Table of volume per atom, formation energy and Fermi velocity for crystals of space group P-6m2

The table below lists the volume per atom, formation energy and Fermi velocity of 7 crystals of space group P-6m2, as I calculated them with WC in SIESTA 5.4.2.

| crystal | volume per atom (Å³) | formation energy (eV/atom) | mean Fermi velocity (×10⁵ m/s) |
|---|---|---|---|
| HfTaN2 | 10.955 | -1.7807 | 5.004 |
| ZrWN2 | 12.685 | -1.1154 | 6.436 |
| Mg3Au | 20.422 | -0.2027 | 8.999 |
| Ag3Au | 17.020 | -0.0196 | 13.189 |
| SnPF | 16.381 | -0.6263 | 7.355 |
| SnBiF | 21.740 | -0.8236 | 6.960 |
| Cu3Au | 13.267 | 0.1060 | 10.569 |

The formation energy tends to grow with the Fermi velocity, with some exceptions. I note Ag3Au and Cu3Au as one departure from the rule. The Fermi velocity of Ag3Au (13.189 ×10⁵ m/s) is higher than that of Cu3Au (10.569 ×10⁵ m/s), and still its formation energy, -0.0196 eV/atom, is lower than 0.1060 eV/atom. Separating out the 3 crystals that contain gold gives a mean Fermi velocity of 10.919 ×10⁵ m/s for them and 6.439 ×10⁵ m/s for the rest.